### Table of work function and density of states near the Fermi level for films that contain aluminium

This entry covers 8 films that contain aluminium. Their work function and density of states near the Fermi level come from RPBE calculations run in GPAW 26.7.0. Before these calculations, all structures had been relaxed with PBE.

```
crystal	crystal structure	film	work function (eV)	DOS within 0.2 eV of the Fermi level (states/eV per atom)
HfAl(11-20)	WC type	10.7 Å	3.179	0.63
AlGaCoRu(110)	P4mm	8.4 Å	4.638	1.01
Nb4AlTe8(001)	F-43m	16.9 Å	4.715	0.53
AlCo(110)	CsCl type	4.0 Å	4.625	1.38
Al2WMoSi2(100)	–	8 Å, Al at the surface	3.201	0.77
Al2AsP(11-20)	R-3m	16.4 Å	4.463	0.36
Al3CuPt(11-20)	P3m1	8.5 Å	4.542	0.29
Al9Ir2(001)	P2_1/c	4.4 Å	4.300	0.50
```

Looking at the work function, HfAl(11-20) is at the low end of the table with 3.179 eV and Nb4AlTe8(001) at the high end with 4.715 eV. In this table, the work function and the density of states near the Fermi level show no clear relation.